# Results for crystals that contain oxygen: minimum optical phonon frequency and formation energy

Calculations with RPBE in VASP 6.6.1 yield the minimum optical phonon frequency and formation energy of 6 crystals that contain oxygen, which the table collects.

<table>
<tr><th>crystal</th><th>structure</th><th>min. optical phonon at Γ (cm⁻¹)</th><th>formation energy (eV/atom)</th></tr>
<tr><td>Ba2TaAlO6</td><td>Fm-3m</td><td>128.5</td><td>-2.7805</td></tr>
<tr><td>Sc2SO2</td><td>I4/mmm</td><td>-102.5</td><td>-2.7090</td></tr>
<tr><td>Sc2TeO2</td><td>I4/mmm</td><td>36.0</td><td>-2.5940</td></tr>
<tr><td>SnO2</td><td>rutile</td><td>114.1</td><td>-1.5022</td></tr>
<tr><td>Ge2SnO6</td><td>C222</td><td>-112.7</td><td>-1.3641</td></tr>
<tr><td>SnC2O6</td><td>C222</td><td>-255.8</td><td>-0.6950</td></tr>
</table>

Crystals with a higher minimum optical phonon frequency tend to have a lower formation energy, though not without exception. SnO2 and Sc2SO2 go against this tendency: SnO2 has the higher minimum optical phonon frequency of the two (114.1 cm⁻¹ against -102.5 cm⁻¹), yet its formation energy, -1.5022 eV/atom, is higher than that of Sc2SO2, -2.7090 eV/atom. The highest minimum optical phonon frequency in the table belongs to Ba2TaAlO6, the lowest minimum optical phonon frequency to SnC2O6.

Negative entries in the table denote imaginary frequencies. Their presence shows that the structure is not stable in this form.